Computed change in volume per atom and substitution energy for boron-doped crystals

The table below lists the change in volume per atom and substitution energy of 6 boron-doped crystals, which I calculated with r2SCAN in the unnamed code.

| crystal | crystal structure | defect | change in volume (%) | substitution energy (eV) |
|---|---|---|---|---|
| NbN | NiAs type | B-doped, cell of 36 atoms | 0.7 | 1.97 |
| Hf3TiN4 | C2/m | B-doped, cell of 48 atoms | 0.8 | 2.10 |
| Si3Ge3SnC | Pmm2 | B-doped, cell of 32 atoms | 0.8 | -1.06 |
| Ta2CN | Cmc2_1 | B-doped, cell of 32 atoms | 1.2 | 3.69 |
| Cu2ZnSnSe4 | I-42m | B-doped, cell of 32 atoms | -4.7 | 1.39 |
| Zr2Al4C5 | R-3m | B-doped, cell of 33 atoms | 1.4 | 2.49 |

Of the crystals in the table, B-doped Zr2Al4C5 has the largest change in volume per atom (1.4 %) and B-doped Cu2ZnSnSe4 the smallest (-4.7 %). In general, the change in volume per atom is larger where the substitution energy is higher, though not in every case. The tendency does not hold for B-doped NbN and B-doped Si3Ge3SnC. The substitution energy of B-doped NbN is higher (1.97 eV, against -1.06 eV for B-doped Si3Ge3SnC). Its change in volume per atom is smaller (0.7 %, against 0.8 %). Of the crystals in the table, 3 contain carbon. Their mean change in volume per atom is 1.1 %, while that of the others is -1.1 %. Defect energies refer to neutral defects, with atoms exchanged with the pure elements.